# Point defects in crystals that contain silver: maximum shift of a host atom and defect formation energy

The table lists maximum shift of a host atom and defect formation energy for 8 point defects in crystals that contain silver. All values were calculated with PET-MAD-S 1.6 in UPET.

```
crystal     crystal structure                               defect  max. shift of a host atom (Å)  defect formation energy (eV)
AlGaAg2Se4                I-4         Al vacancy, cell of 31 atoms                          0.274                           4.4
AgPd2Sn                P4/mmm    Pd interstitial, cell of 33 atoms                          0.504                           2.4
RbAgF3       cubic perovskite          F vacancy, cell of 34 atoms                          0.284                           2.3
Mg2ZnAg               Heusler  Mg-on-Ag antisite, cell of 32 atoms                          0.085                           0.6
InAg5SnSb                Pmm2  Sn-on-In antisite, cell of 32 atoms                          0.206                           0.3
Al4Ag3                 I4/mmm     N interstitial, cell of 36 atoms                          0.364                           0.0
ZrAg                     R-3m  Ag-on-Zr antisite, cell of 32 atoms                          0.043                          −0.7
LiAgSe                   P2_1    Li interstitial, cell of 25 atoms                          1.277                          −0.7
```

The defect formation energy and the maximum shift of a host atom of these crystals vary independently, as far as the table shows.

Defect energies here are for neutral defects, with atoms exchanged with the pure elements.